## Work function and density of states near the Fermi level of films that contain tellurium

For 6 films that contain tellurium, the table reports the work function and density of states near the Fermi level. These are calculated values: SIESTA was used with PW91 throughout. Before these calculations, all structures were relaxed with a different method, PBEsol.

| crystal | crystal structure | film | work function (eV) | DOS within 0.2 eV of the Fermi level (states/eV per atom) |
|---|---|---|---|---|
| GeSb2Te4(10-11) | R-3m | 3.7 Å | 4.84 | 0.50 |
| PtTe(10-11) | R-3m | 13.5 Å | 4.67 | 0.54 |
| Fe2TeSe(11-20) | P-6m2 | 5.8 Å | 4.51 | 1.01 |
| PtTeSe(11-20) | P3m1 | 7.8 Å | 5.03 | 0.66 |
| MnPdTe2(11-20) | P-3m1 | 4.1 Å | 4.60 | 0.66 |
| Nb3Te4(0001) | P6_3/m | 9.0 Å | 4.26 | 0.95 |

Looking at the work function and the density of states near the Fermi level side by side, one tends to fall as the other rises. Compare PtTeSe(11-20) with PtTe(10-11). Although PtTeSe(11-20) has the larger work function (5.03 eV, against 4.67 eV for PtTe(10-11)), its density of states near the Fermi level of 0.66 states/eV per atom is higher than the 0.54 states/eV per atom of PtTe(10-11). The density of states near the Fermi level ranges from 0.50 states/eV per atom for GeSb2Te4(10-11) to 1.01 states/eV per atom for Fe2TeSe(11-20).